We calculate the band gaps of 11 crystals of 5 elements with RPBE, running GPAW 26.7.0, and collect the results in this table. A prior relaxation with PBEsol provides the crystal structures for these calculations. The calculations do not produce the mean atomic mass. We compute it from the formula.

| crystal | mean atomic mass (u) | band gap (eV) |
|---|---|---|
| MgZnSiGeO6 (R3) | 28.64 | 3.8 |
| ScAlGa2In2N6 (Cm) | 43.76 | 1.4 |
| BaCSNCl (P2_1/m) | 46.17 | 4.2 |
| Mg2ZnCdW4O16 (C2) | 50.74 | 3.2 |
| Sc2GeSnSb2S8 (C222) | 55.80 | 0.2 |
| Al2GaIn3As3P3 (Cm) | 65.49 | 0.7 |
| Al5Ga2InSb2As6 (Pm) | 67.64 | 0.7 |
| Ge3Sn3Te2Se3S (Amm2) | 91.52 | 0.0 |
| ZnCd5BiAsP2 (Amm2) | 97.33 | 0.0 |
| TaNbIr4Mo2Si4 (Pm) | 112.25 | 0.0 |
| ZnHg5BiAsP2 (Amm2) | 141.42 | 0.0 |

The band gap and the mean atomic mass tend to move in opposite directions: a larger band gap usually comes with a lower mean atomic mass. Compare Al5Ga2InSb2As6 with Sc2GeSnSb2S8: Al5Ga2InSb2As6 has a larger band gap (0.7 eV against 0.2 eV), and still its mean atomic mass is higher (67.64 u against 55.80 u).